# Distance to the site's neighbours and change in volume per atom of point defects in crystals that contain titanium

Listed are 7 point defects in crystals that contain titanium with their distance to the site's neighbours and change in volume per atom, as calculated with WC in SIESTA.

```
crystal     crystal structure                      defect  mean distance to neighbours (Å)  change in volume (%)
ZrTi2O                   Cmmm                       25% W                           3.0207                -3.952
SrTiO3                 I4/mcm  Ni-doped, cell of 40 atoms                           1.8976                -1.435
HfTi3O8                  Cmmm   V-doped, cell of 24 atoms                           1.9303                -0.755
HfTi4N5                  R-3m                       20% O                           2.2397                 0.347
TiNi2PdSi4                 Pm                      25% Al                           2.6638                 1.356
HfTi2SiO8                  Pm                     12.5% F                           2.1879                 2.808
Ti                     P6/mmm                    11.1% Hf                           2.8966                 3.302
```

The distance to the site's neighbours is largest for ZrTi2O with 25% W, at 3.0207 Å, and smallest for Ni-doped SrTiO3, at 1.8976 Å. In this set, the distance to the site's neighbours does not follow the change in volume per atom in any clear way.